Calculations with mBJ in VASP gave the minimum direct gap and effective hole mass of the 11 crystals that contain oxygen in this table. All crystal structures had first been relaxed with PBE. The mean atomic mass is not a calculated result. It follows from the formula.

| crystal | structure | mean atomic mass (u) | minimum direct gap (eV) | hole mass (mₑ) |
|---|---|---|---|---|
| GaBiO3 | P6_3/mmc | 65.34 | 3.05 | 1.5 |
| NaLaHf2O6 | I-42m | 61.49 | 4.15 | 1.6 |
| ZrHfO4 | Cmmm | 55.62 | 4.63 | 2.2 |
| Zr2HfSiO8 | Pmm2 | 43.08 | 3.05 | 1.6 |
| Li2WSnO6 | R3 | 41.24 | 3.95 | 4.1 |
| YNbO4 | P-4m2 | 40.97 | 2.85 | 1.6 |
| Mg2WGeO6 | R3 | 40.11 | 2.19 | 2.2 |
| Sc3TaO7 | Cmmm | 38.89 | 4.15 | 0.9 |
| ZrTiGe2O6 | Pmm2 | 38.03 | 2.91 | 0.9 |
| ZrSi2GeO8 | Pm | 29.00 | 2.73 | 2.0 |
| ScVSi2O8 | I-4m2 | 23.34 | 1.73 | 2.6 |

ZrHfO4 has the largest minimum direct gap in the table, 4.63 eV. ScVSi2O8 has the smallest minimum direct gap, 1.73 eV. Where the mean atomic mass is higher, the minimum direct gap tends to be larger as well. GaBiO3 breaks this tendency: its mean atomic mass is higher than that of Sc3TaO7 (65.34 u against 38.89 u), yet its minimum direct gap is smaller (3.05 eV against 4.15 eV). The mean minimum direct gap is 3.94 eV among the 3 crystals that contain hafnium and 2.95 eV among the rest. Calculations of this kind do not establish that all these crystals can be made, and some are known only on paper.